For 13 films that contain zirconium, the table gives the density of states near the Fermi level and mean nearest-neighbour distance. The calculations used PBEsol as implemented in Quantum ESPRESSO 7.5.

| crystal | crystal structure | film | DOS within 0.2 eV of the Fermi level (states/eV per atom) | mean nearest-neighbour distance (Å) |
|---|---|---|---|---|
| ZrNiGe2(100) | Pmn2_1 | 5.9 Å | 0.572 | 2.50 |
| ZrTi(10-10) | P-3m1 | 7.9 Å | 1.484 | 2.86 |
| Zr2CS(11-20) | P6_3/mmc | 8.5 Å | 0.471 | 2.32 |
| ZrTi3N4(010) | C2/m | 7.6 Å | 0.514 | 2.02 |
| ZrTiC2(010) | Pmmn | 6.8 Å | 0.190 | 2.18 |
| Zr3HfNbN5(010) | Imm2 | 6.8 Å | 0.372 | 2.18 |
| ZrWN2(11-20) | P-6m2 | 3.6 Å | 0.530 | 2.04 |
| Zr2Ag(001) | I4/mmm | 18.2 Å | 1.054 | 2.97 |
| Zr4AlPb(11-20) | P-6m2 | 10.0 Å | 0.953 | 2.87 |
| ZrRuAs(10-10) | P-62m | 22.7 Å | 0.660 | 2.58 |
| ZrTiSi4(010) | P-1 | 10.0 Å | 0.503 | 2.47 |
| Zr2Ti2CN3(11-20) | R3m | 7.8 Å | 0.409 | 2.07 |
| ZrTa2(100) | I4/mmm | 8.4 Å | 1.356 | 2.77 |

The largest mean nearest-neighbour distance in the table is that of Zr2Ag(001), 2.97 Å. The smallest is that of ZrTi3N4(010), 2.02 Å. The mean nearest-neighbour distance tends to be larger in crystals whose density of states near the Fermi level is higher. An exception is ZrTi3N4(010). Its density of states near the Fermi level is higher than that of ZrTiC2(010) (0.514 states/eV per atom against 0.190 states/eV per atom), but its mean nearest-neighbour distance is smaller: 2.02 Å against 2.18 Å. ZrWN2(11-20) and Zr2CS(11-20) are also an exception. ZrWN2(11-20) has the higher density of states near the Fermi level (0.530 states/eV per atom against 0.471 states/eV per atom), yet its mean nearest-neighbour distance is smaller (2.04 Å against 2.32 Å).